# Table of crystals that contain cadmium with their density and volume per atom

For 10 crystals that contain cadmium, the table gives density and volume per atom. Everything in it was computed with SevenNet-0 in SevenNet 0.13.0. The mean atomic mass column comes straight from the formula, not from the calculations.

| crystal | structure | density (g/cm³) | volume per atom (Å³) | mean atomic mass (u) |
|---|---|---|---|---|
| Mg2Cd3Te5 | R3m | 4.78 | 35.57 | 102.38 |
| Cd5TeSe2S2 | I-4m2 | 5.12 | 29.55 | 91.17 |
| Zn3CdTe2Se2 | Pm | 5.36 | 27.94 | 90.21 |
| Cd3TeS2 | P3m1 | 4.99 | 29.34 | 88.16 |
| CdZnS2 | P-4m2 | 4.35 | 23.10 | 60.48 |
| CdCu2GeO4 | I4mm | 6.39 | 12.22 | 47.02 |
| CdTiO3 | R-3 | 5.63 | 12.28 | 41.65 |
| MgZn3CdO5 | Cm | 5.19 | 13.20 | 41.28 |
| MgZn4CdO6 | R3 | 5.23 | 13.07 | 41.19 |
| NaCdAsO4 | Pnma | 4.51 | 14.44 | 39.19 |

As a rule, a higher mean atomic mass goes along with a larger volume per atom in this table, though it doesn't hold for every pair. A case that breaks the pattern is CdCu2GeO4. Its mean atomic mass is higher than that of NaCdAsO4 (47.02 u vs. 39.19 u), and still its volume per atom is smaller, 12.22 Å³ against 14.44 Å³ for NaCdAsO4.

Taking the 5 crystals that contain oxygen as one group, their mean volume per atom is 13.04 Å³, while the other crystals average 29.10 Å³. The volume per atom ranges from 12.22 Å³ for CdCu2GeO4 up to 35.57 Å³ for Mg2Cd3Te5.